# Density of states near the Fermi level and work function for a set of films with (010) faces

Below you will find 12 films with (010) faces, together with their density of states near the Fermi level and work function. These numbers were calculated using VASP and PBEsol.

```
crystal,crystal structure,film,DOS within 0.2 eV of the Fermi level (states/eV per atom),work function (eV)
Hf3P2(010),Pnma,7.1 Å,0.7,3.83
InCd3(010),Immm,8.3 Å,0.3,3.96
NbSb2(010),C2/m,5.4 Å,0.7,4.43
TiMo2(010),P2_1/m,4.4 Å,1.4,4.46
W2C(010),Pbcn,6.0 Å,0.6,4.47
TaV2MoC4(010),C2/m,7.5 Å,0.6,4.48
Nb6AsP5(010),Imm2,10.0 Å,0.6,4.66
Al4Cu5Ir(010),C2/m,6.0 Å,0.4,4.72
Ta2W3(010),Fmmm,6.8 Å,1.0,4.92
RbCuBr3(010),Pbcn,12.2 Å,0.4,4.94
NiSi(010),Pmmn,9.8 Å,0.4,4.97
CoB(010),Cmcm,3.6 Å,1.0,5.15
```

For these crystals, the work function and the density of states near the Fermi level do not appear to be related in any clear way. Of the crystals in the table, CoB(010) has the largest work function, at 5.15 eV, and Hf3P2(010) has the smallest, at 3.83 eV. Two crystals can share nearly the same work function and still differ in density of states near the Fermi level: Ta2W3(010) has 4.92 eV and 1.0 states/eV per atom, while RbCuBr3(010) has 4.94 eV and 0.4 states/eV per atom.